# Values of transverse speed of sound, mean nearest-neighbour distance, Poisson's ratio and Young's modulus across crystals of space group C2/m that contain selenium

We ran PBEsol calculations in VASP 6.6.1 on 9 crystals of space group C2/m that contain selenium and collected their transverse speed of sound, mean nearest-neighbour distance, Poisson's ratio and Young's modulus in the table below.

```
crystal	transverse speed of sound (km/s)	mean nearest-neighbour distance (Å)	Poisson's ratio	Young's modulus (GPa)
La4SeSO4	2.904	2.5253	0.2860	133.82
Mg5ZnSe6	3.045	2.6947	0.2403	105.52
Mg2ZnCdSe4	2.545	2.6957	0.2809	91.65
Mg6Te4SeS	2.829	2.7567	0.2304	89.38
Pb2SeS	1.967	2.9812	0.2672	79.16
TlBiTeSe	1.602	3.0556	0.2653	53.86
Sb4Te3Se3	1.839	2.8855	0.2439	52.08
LiAsSe2	1.977	2.4920	0.2422	47.09
BiTeSe	1.348	2.8213	0.3035	34.78
```

The mean nearest-neighbour distance ranges from 2.4920 Å for LiAsSe2 up to 3.0556 Å for TlBiTeSe. On the whole, the mean nearest-neighbour distance goes down as the transverse speed of sound goes up. Expect some exceptions. An exception to watch for is Mg5ZnSe6. Its transverse speed of sound of 3.045 km/s is above the 1.977 km/s of LiAsSe2, and still its mean nearest-neighbour distance (2.6947 Å) is larger than that of LiAsSe2 (2.4920 Å). Pb2SeS and BiTeSe likewise do not follow the tendency. Although Pb2SeS has the higher transverse speed of sound of the two (1.967 km/s versus 1.348 km/s), Pb2SeS has a larger mean nearest-neighbour distance, with 2.9812 Å versus 2.8213 Å for BiTeSe.